The table lists the formation energies of 9 crystals that contain bismuth, calculated with PBE in Quantum ESPRESSO 7.5. We take the mean atomic mass from the chemical formula. No calculation is needed for it.

| crystal | structure | formation energy (eV/atom) | mean atomic mass (u) |
|---|---|---|---|
| Sr2GaCdBi4 | I-4m2 | -0.44 | 149 |
| MgBi2 | P6/mmm | 0.06 | 147 |
| Ba2Mn2BiSb3 | Immm | -0.55 | 120 |
| Ge4BiSb3Te10 | Pm | -0.09 | 119 |
| InAg9SnBi | P3m1 | 0.01 | 118 |
| CuBiSeO | P4/nmm | -0.64 | 92 |
| LaTiBi2O6 | R3 | -2.11 | 70 |
| BiAsO4 | I4_1/a | -1.23 | 58 |
| KNb2BiO6 | P4/mmm | -2.09 | 53 |

The formation energy ranges from -2.11 eV/atom for LaTiBi2O6 to 0.06 eV/atom for MgBi2. When we move to crystals whose formation energy is higher, the mean atomic mass mostly becomes higher too. The tendency does not hold for InAg9SnBi and Sr2GaCdBi4. Although InAg9SnBi has a higher formation energy (0.01 eV/atom against -0.44 eV/atom), its mean atomic mass is lower than that of Sr2GaCdBi4 (118 u against 149 u). If we average over the 4 crystals that contain oxygen, we obtain a formation energy of -1.52 eV/atom. The remaining crystals give -0.20 eV/atom.